### Data set on crystals that contain titanium, with density and mean nearest-neighbour distance

The table lists density and mean nearest-neighbour distance for 13 crystals that contain titanium, all calculated with rigid-ion Morse in LAMMPS.

| crystal | density (g/cm³) | mean nearest-neighbour distance (Å) |
|---|---|---|
| TiSiO4 (C222_1) | 2.044 | 1.663 |
| TiO2 (Fd-3m) | 1.899 | 1.783 |
| TiSnO4 (F-43m) | 2.452 | 1.805 |
| TiSi3O8 (Pmmm) | 4.064 | 1.828 |
| Ti3SiO8 (Cmmm) | 4.183 | 1.889 |
| TiZn2SnO6 (C2/m) | 5.404 | 1.937 |
| Mg2TiO4 (P4_122) | 3.466 | 1.945 |
| TiMnO3 (R-3) | 4.465 | 1.950 |
| CaTiO3 (Imma) | 4.002 | 2.030 |
| Ca2ZrTiO6 (C2/m) | 4.281 | 2.045 |
| Ca2TiSnO6 (I4/m) | 4.782 | 2.056 |
| SrCaTi2O6 (Cmmm) | 4.529 | 2.081 |
| Zr2TiO6 (I4/mmm) | 5.619 | 2.180 |

The largest mean nearest-neighbour distance was found for Zr2TiO6, at 2.180 Å. The smallest mean nearest-neighbour distance was that of TiSiO4, at 1.663 Å. On the whole, a higher density went with a larger mean nearest-neighbour distance in this table. TiZn2SnO6 and Ca2ZrTiO6 did not fit the tendency. TiZn2SnO6 had the higher density, 5.404 g/cm³ against 4.281 g/cm³, and still the smaller mean nearest-neighbour distance, 1.937 Å against 2.045 Å.